## Computed density, density of states near the Fermi level, volume per atom and formation energy for a set of crystals of space group P6_3/mmc

The table below summarises the density, density of states near the Fermi level, volume per atom and formation energy of 11 crystals of space group P6_3/mmc. All values were obtained from PBEsol calculations performed in VASP.

<table>
<tr><th>crystal</th><th>density (g/cm³)</th><th>DOS within 0.2 eV of the Fermi level (states/eV per atom)</th><th>volume per atom (Å³)</th><th>formation energy (eV/atom)</th></tr>
<tr><td>LuMg2</td><td>5.018</td><td>0.92</td><td>24.7</td><td>0.04</td></tr>
<tr><td>LaSiGe</td><td>6.000</td><td>0.71</td><td>22.1</td><td>-0.68</td></tr>
<tr><td>Zr2SnC</td><td>7.386</td><td>0.39</td><td>17.6</td><td>-0.89</td></tr>
<tr><td>InSn2N</td><td>7.523</td><td>0.36</td><td>20.2</td><td>0.19</td></tr>
<tr><td>Mn3Ge</td><td>8.573</td><td>1.28</td><td>11.5</td><td>-0.10</td></tr>
<tr><td>CrMo2N</td><td>8.797</td><td>1.05</td><td>12.2</td><td>0.05</td></tr>
<tr><td>Ga3Ru2</td><td>8.906</td><td>0.49</td><td>15.3</td><td>-0.04</td></tr>
<tr><td>LiAuGe</td><td>9.421</td><td>0.28</td><td>16.2</td><td>-0.40</td></tr>
<tr><td>AgPbB</td><td>9.573</td><td>0.22</td><td>18.8</td><td>1.11</td></tr>
<tr><td>Ni2Sn</td><td>9.707</td><td>0.61</td><td>13.5</td><td>-0.21</td></tr>
<tr><td>Re2N</td><td>18.867</td><td>0.37</td><td>11.3</td><td>-0.10</td></tr>
</table>

A larger volume per atom is, for the most part, accompanied by a lower density. One exception is AgPbB relative to Mn3Ge. The volume per atom is 18.8 Å³ for AgPbB and 11.5 Å³ for Mn3Ge, but the density of AgPbB, 9.573 g/cm³, is higher than the 8.573 g/cm³ of Mn3Ge. The atoms of AgPbB are heavier on average than those of Mn3Ge (108.63 u against 59.36 u), and this accounts for its greater density in spite of its larger volume per atom. Comparing Mn3Ge with Re2N, the volume per atom is almost unchanged (11.5 Å³ and 11.3 Å³), yet the density separates them clearly, with 8.573 g/cm³ and 18.867 g/cm³.